# Films that contain sulfur: surface energy and mean nearest-neighbour distance

This table records the surface energy and mean nearest-neighbour distance calculated for 7 films that contain sulfur. UPET 0.3.1 was used with PET-OMAD-S throughout.

\begin{tabular}{lrrrr}
\hline
crystal & crystal structure & film & surface energy (J/m²) & mean nearest-neighbour distance (Å) \\
\hline
CsKS(110) & half-Heusler & 10.9 Å & 0.188 & 3.18 \\
Cd2HgSe2S(100) & Imm2 & 4.3 Å & 0.260 & 2.51 \\
CdS(110) & zinc blende & 12.5 Å & 0.419 & 2.48 \\
MgCdS2(11-20) & P3m1 & 8.1 Å & 0.469 & 2.42 \\
ZnCd3Se2S2(010) & Cm & 4.1 Å & 0.307 & 2.39 \\
ZnS(11-20) & R3m & 3.8 Å & 0.409 & 2.24 \\
CaCdS2O8(010) & Amm2 & 6.9 Å & 0.228 & 1.62 \\
\hline
\end{tabular}

- The mean nearest-neighbour distance and the surface energy appeared unrelated across the table.
- For MgCdS2(11-20) the mean nearest-neighbour distance was 2.42 Å and the surface energy 0.469 J/m². For ZnCd3Se2S2(010) the mean nearest-neighbour distance was almost the same, 2.39 Å, while the surface energy was clearly different, 0.307 J/m².
- Of the crystals in the table, CsKS(110) had the largest mean nearest-neighbour distance, at 3.18 Å, and CaCdS2O8(010) the smallest, at 1.62 Å.